The table lists distance to the site's neighbours and change in volume per atom for 14 arsenic-doped crystals that contain nitrogen, all calculated with MACE-MPA-0 in MACE 0.3.16.

| crystal | crystal structure | defect | mean distance to neighbours (Å) | change in volume (%) |
|---|---|---|---|---|
| HfTi3N2 | Amm2 | As-doped, cell of 24 atoms | 2.3943 | 5.700 |
| MgSiN2 | Pna2_1 | As-doped, cell of 32 atoms | 2.2102 | 5.409 |
| In4CN3 | Pm-3m | As-doped, cell of 32 atoms | 2.5769 | 4.912 |
| ZrHf5N6 | P2/m | As-doped, cell of 24 atoms | 2.4902 | 4.840 |
| Ti2CN | I4_1/amd | As-doped, cell of 32 atoms | 2.3463 | 4.491 |
| CuPN2 | I-42d | As-doped, cell of 40 atoms | 2.1705 | 4.459 |
| Hf3Nb5N8 | Pmm2 | As-doped, cell of 32 atoms | 2.4425 | 4.292 |
| Y4TaN5 | I4 | As-doped, cell of 40 atoms | 2.6227 | 4.000 |
| Ti4BS2N | P-3m1 | As-doped, cell of 32 atoms | 2.4347 | 3.704 |
| Al2GaIn3N6 | P3m1 | As-doped, cell of 36 atoms | 2.4364 | 3.675 |
| Sc3GeN2 | P6_3/mmc | As-doped, cell of 36 atoms | 2.5409 | 3.672 |
| InN | wurtzite | As-doped, cell of 36 atoms | 2.5360 | 3.362 |
| Ta4N5 | I4/m | As-doped, cell of 36 atoms | 2.4452 | 2.651 |
| GaN | zinc blende | As-doped, cell of 32 atoms | 1.9041 | 0.350 |

The distance to the site's neighbours and the change in volume per atom did not follow each other in any clear way here.